### Crystals that contain tin and their formation energy and density of states near the Fermi level

I calculated the formation energy and density of states near the Fermi level of 7 crystals that contain tin with r2SCAN, running VASP, and set out the values in the table below.

| crystal | formation energy (eV/atom) | DOS within 0.2 eV of the Fermi level (states/eV per atom) |
|---|---|---|
| InSn3 (Fm-3m) | 0.20 | 0.571 |
| Ni2CuSn (F-43m) | -0.02 | 0.532 |
| Au3Pd3Sn2 (R-3m) | -0.23 | 0.348 |
| AgSn (R-3m) | 0.13 | 0.321 |
| InCuAu2Sn (P3m1) | -0.07 | 0.303 |
| GeSn3Pb4 (P-43m) | 0.16 | 0.166 |
| Ge3Sn (P-4m2) | 0.05 | 0.027 |

I have looked for a pattern linking formation energy and density of states near the Fermi level in these data and found none that is clear. The formation energy ranges from -0.23 eV/atom for Au3Pd3Sn2 to 0.20 eV/atom for InSn3.